Below are the Drude plasma energy and lattice parameter a for 12 crystals with the Heusler structure, calculated with PBEsol as implemented in the unnamed code.

| crystal | Drude plasma energy (eV) | a (Å) |
|---|---|---|
| Ti2AlMo | 3.561 | 6.288 |
| TaAlNi2 | 4.096 | 5.920 |
| ZrAlNi2 | 4.483 | 6.056 |
| ScInCu2 | 4.931 | 6.317 |
| TaCu2W | 4.944 | 6.080 |
| ZrAlCd2 | 5.362 | 6.793 |
| HfInCu2 | 5.494 | 6.314 |
| MgScZn2 | 5.522 | 6.494 |
| TaNbAl2 | 5.941 | 6.397 |
| ZrAlGa2 | 6.236 | 6.553 |
| Mo2SiGe | 7.825 | 6.112 |
| AlCu2Pt | 8.266 | 5.919 |

ZrAlCd2 has the largest lattice parameter a in the table at 6.793 Å, while AlCu2Pt has the smallest at 5.919 Å. The lattice parameter a does not follow the Drude plasma energy in any clear way in this set. The 3 crystals that contain zirconium have a mean lattice parameter a of 6.467 Å, against 6.205 Å for the rest.